Table 1 lists the minimum direct gaps of 7 crystals that contain bromine, calculated at the AM05 level with VASP 6.6.1. For the geometries, we relied on an earlier relaxation with PBE. From the formula alone, the mean atomic mass is fixed, so it is not a computed result.

\begin{tabular}{lrr}
\hline
crystal & minimum direct gap (eV) & mean atomic mass (u) \\
\hline
K2BrCl (P4mm) & 4.260 & 48.39 \\
CsAlBrF2 (Imm2) & 2.961 & 55.56 \\
CsInBrF2 (Imm2) & 3.239 & 73.13 \\
CsRbBr8 (Pc) & 2.064 & 85.76 \\
Ba2MgBr6 (P-3m1) & 3.316 & 86.49 \\
Cs2Ge2I3Br3 (Pmmm) & 0.512 & 103.15 \\
Cs2SnPbBr6 (P4/mmm) & 1.058 & 107.12 \\
\hline
\end{tabular}

Among the crystals listed, the largest minimum direct gap is found for K2BrCl, at 4.260 eV, while Cs2Ge2I3Br3 has the smallest, at 0.512 eV. There is a clear tendency for the minimum direct gap to be smaller in crystals whose mean atomic mass is higher. One departure from this trend involves Ba2MgBr6 and CsAlBrF2: although the mean atomic mass of Ba2MgBr6 is higher (86.49 u versus 55.56 u), its minimum direct gap, 3.316 eV, is larger than that of CsAlBrF2, 2.961 eV.